For 8 crystals of space group Pmc2_1, mean nearest-neighbour distance and formation energy were calculated with PBEsol in VASP 6.6.1 and are tabulated below.

```json
[
  {"crystal": "ZrAsP", "mean nearest-neighbour distance (Å)": 2.647, "formation energy (eV/atom)": -0.9847},
  {"crystal": "ZrHfSi2", "mean nearest-neighbour distance (Å)": 2.578, "formation energy (eV/atom)": -0.9638},
  {"crystal": "ZrIr2MoSi2", "mean nearest-neighbour distance (Å)": 2.473, "formation energy (eV/atom)": -0.8924},
  {"crystal": "NaHS", "mean nearest-neighbour distance (Å)": 1.836, "formation energy (eV/atom)": -0.6982},
  {"crystal": "HfPtSi2", "mean nearest-neighbour distance (Å)": 2.541, "formation energy (eV/atom)": -0.6293},
  {"crystal": "TaAl2Pt", "mean nearest-neighbour distance (Å)": 2.710, "formation energy (eV/atom)": -0.4625},
  {"crystal": "SrTiSi2", "mean nearest-neighbour distance (Å)": 2.620, "formation energy (eV/atom)": -0.3445},
  {"crystal": "CrCoAs2", "mean nearest-neighbour distance (Å)": 2.341, "formation energy (eV/atom)": -0.2765}
]
```

TaAl2Pt has the largest mean nearest-neighbour distance (2.710 Å), NaHS the smallest (1.836 Å). Here the formation energy does not follow the mean nearest-neighbour distance in any evident way. ZrAsP and SrTiSi2 match closely in mean nearest-neighbour distance, at 2.647 Å and 2.620 Å, yet their formation energies are -0.9847 eV/atom and -0.3445 eV/atom.